### Crystals of two elements, calculated net spin moment per atom and degree of spin polarisation near the Fermi level

Below are net spin moment per atom and degree of spin polarisation near the Fermi level for 14 crystals of two elements. These are calculated values, obtained with WC in SIESTA 5.4.2. Structures were taken from an earlier relaxation with PBE. Unlike the other columns, the mean atomic mass follows directly from the formula.

\begin{tabular}{lrrrr}
\hline
crystal & structure & net moment per atom (μB) & mean atomic mass (u) & degree of spin polarisation (\%) \\
\hline
NiPd5 & P-3m1 & 0.390 & 98 & 44.8 \\
CoAg & WC type & 0.882 & 83 & 74.0 \\
NiPd & R-3m & 0.510 & 83 & 79.5 \\
Ni2Pd & Immm & 0.595 & 75 & 82.6 \\
LaCo5 & P6/mmm & 1.165 & 72 & 79.9 \\
Ni3Pd & Cu3Au type & 0.621 & 71 & 79.8 \\
FeNi5 & P-3m1 & 0.966 & 58 & 74.9 \\
MnCo3 & P2/m & 2.051 & 58 & 51.1 \\
MnNi3 & Pmmm & 1.242 & 58 & 31.0 \\
MnFe3 & P2/m & 1.859 & 56 & 48.9 \\
MnFe3 & Cmmm & 1.851 & 56 & 46.1 \\
AlCo & P2/m & 0.177 & 43 & 19.4 \\
Fe2O3 & R-3c & 0.409 & 32 & 84.8 \\
Mn2O3 & R-3c & 1.590 & 32 & 66.5 \\
\hline
\end{tabular}

Fe2O3 and AlCo mark the two ends of the degree of spin polarisation near the Fermi level range. The value is 84.8 % for Fe2O3 and 19.4 % for AlCo. In this table the net spin moment per atom and the degree of spin polarisation near the Fermi level show no clear relation. Of the crystals listed, 5 contain manganese. Their mean degree of spin polarisation near the Fermi level is 48.7 %, against 68.9 % for the others.